We calculated the formation energy and volume per atom of 17 crystals of three elements with PET-MAD-S 1.6, using UPET. The results are listed below.

| crystal | structure | formation energy (eV/atom) | volume per atom (Å³) |
|---|---|---|---|
| WSiGe | I4mm | −0.062 | 14.2 |
| HfTi3Si8 | C222 | −0.496 | 14.5 |
| HgCdSe2 | P3m1 | −0.509 | 29.3 |
| BaSrF4 | P4/mmm | −4.235 | 18.0 |
| ZrTiSi4 | F222 | −0.487 | 15.3 |
| HgHF | half-Heusler | −0.256 | 13.4 |
| Hf6CN5 | C2/m | −1.815 | 11.8 |
| Sc2ZnSe4 | spinel | −1.652 | 23.8 |
| Ga2InP3 | Cmc2_1 | −0.445 | 22.0 |
| Al3AsN2 | I-4m2 | −0.977 | 13.7 |
| K3BrCl2 | P-6m2 | −2.167 | 32.8 |
| InPt5Pb | P4/mmm | −0.266 | 18.1 |
| CdSnSe2 | P-4m2 | −0.394 | 33.4 |
| Ga6AsP5 | P3m1 | −0.503 | 20.6 |
| ZnCd2Te3 | Cm | −0.573 | 32.9 |
| Zr4CN | Cmmm | −1.093 | 16.6 |
| Al4CuRh | I422 | −0.435 | 15.1 |

Knowing the formation energy of a crystal in this table tells little about its volume per atom. The 3 crystals that contain cadmium have a mean volume per atom of 31.9 Å³, the others a mean of 17.9 Å³. The volume per atom is largest for CdSnSe2, at 33.4 Å³, and smallest for Hf6CN5, at 11.8 Å³.